Crystals that contain platinum: bulk modulus, density and Young's modulus

Below are bulk modulus, density and Young's modulus for 13 crystals that contain platinum, as obtained from calculations with PET-MAD-S 1.6 in UPET. The mean atomic mass follows directly from the composition and is not a calculation result.

| crystal | structure | bulk modulus (GPa) | density (g/cm³) | Young's modulus (GPa) | mean atomic mass (u) |
|---|---|---|---|---|---|
| HfPt8Mo | P-1 | 212.3 | 19.424 | 232 | 184 |
| Ta3AgPtW3 | Pmmm | 230.2 | 17.499 | 203 | 175 |
| AlPt3 | Cu3Au type | 212.5 | 17.173 | 239 | 153 |
| VPt2 | Immm | 219.2 | 16.932 | 261 | 147 |
| Pt3Ru7 | Amm2 | 284.0 | 15.316 | 332 | 129 |
| Au3PtSn2Bi2 | P3m1 | 81.6 | 12.584 | 44 | 180 |
| HfPtSi | half-Heusler | 174.1 | 11.963 | 180 | 134 |
| Zn2Cd4PdPt | Pmm2 | 95.4 | 10.584 | 61 | 110 |
| LiIn2Pt | Heusler | 86.7 | 10.246 | 89 | 108 |
| PdPtTe4 | P2_1/c | 75.0 | 8.989 | 34 | 135 |
| Li2PdPt2SN8 | C2/m | 135.2 | 7.259 | 154 | 47 |
| PtPb3S8 | R-3m | 38.0 | 5.883 | 54 | 89 |
| ZrPtS4 | Imma | 43.4 | 5.262 | 63 | 69 |

A higher bulk modulus mostly goes with a higher Young's modulus in this table. The tendency does not hold for Ta3AgPtW3 compared with AlPt3. With bulk modulus values of 230.2 GPa and 212.5 GPa, their Young's moduli are 203 GPa and 239 GPa, so the Young's modulus of Ta3AgPtW3 is lower. Likewise, Au3PtSn2Bi2 has a higher bulk modulus than ZrPtS4 (81.6 GPa against 43.4 GPa) and yet a Young's modulus that is lower (44 GPa against 63 GPa).